**Computed maximum atomic spin moments of crystals of space group Cmmm**

We calculate the maximum atomic spin moments of 7 crystals of space group Cmmm with r2SCAN in the unnamed plane-wave code and collect the values in the table below. We take the crystal structures from an earlier relaxation with PBEsol. The mean atomic mass does not come from the calculations. It follows from the formula.

```
crystal	max. spin moment of an atom (μB)	mean atomic mass (u)
MnCoF4	4.24	31.6
MnCrF4	4.19	30.5
MnCuF4	3.84	32.4
Fe6Ni3Ir2Ru	3.10	83.1
Fe5Ni	2.77	56.3
VAsF	1.86	48.3
Al5Co2Pt3	1.13	83.8
```

The maximum atomic spin moment and the mean atomic mass largely move in opposite directions. Compare Fe6Ni3Ir2Ru with VAsF: Fe6Ni3Ir2Ru has the larger maximum atomic spin moment (3.10 μB versus 1.86 μB) but the higher mean atomic mass (83.1 u versus 48.3 u). MnCoF4 has the largest maximum atomic spin moment in the table, 4.24 μB, and Al5Co2Pt3 the smallest, 1.13 μB. The mean maximum atomic spin moment is 4.09 μB for the 3 crystals that contain manganese and 2.21 μB for all others.